Computed shear modulus, elastic constant C12 and effective electron mass of selected crystals of two elements

The shear modulus, elastic constant C12 and effective electron mass of 8 crystals of two elements were computed with VASP, using r2SCAN, and are shown in the following table. One column, the mean atomic mass, comes from the formula rather than from the calculations.

\begin{tabular}{lrrrr}
\hline
crystal & shear modulus (GPa) & mean atomic mass (u) & C12 (GPa) & electron mass (mₑ) \\
\hline
Ga2O3 (R-3c) & 101.7 & 37.49 & 190 & 0.25 \\
MgO (P4\_2/mnm) & 41.3 & 20.15 & 104 & 0.38 \\
TiO2 (Fd-3m) & 79.2 & 26.62 & 82 & 0.97 \\
AlP (zinc blende) & 52.0 & 28.98 & 67 & 0.32 \\
AlAs (zinc blende) & 45.2 & 50.95 & 56 & 0.31 \\
InP (wurtzite) & 34.3 & 72.90 & 49 & 0.08 \\
GeO2 (P3\_121) & 26.1 & 34.88 & 26 & 0.41 \\
HgSe (P3\_121) & 10.7 & 139.78 & 6 & 0.61 \\
\hline
\end{tabular}

The shear modulus ranges from 10.7 GPa for HgSe to 101.7 GPa for Ga2O3. On the whole, a higher shear modulus goes together with a higher elastic constant C12 in this table. One exception is AlP. Its shear modulus is higher than that of MgO (52.0 GPa against 41.3 GPa), and still its elastic constant C12, at 67 GPa, is lower than that of MgO, at 104 GPa.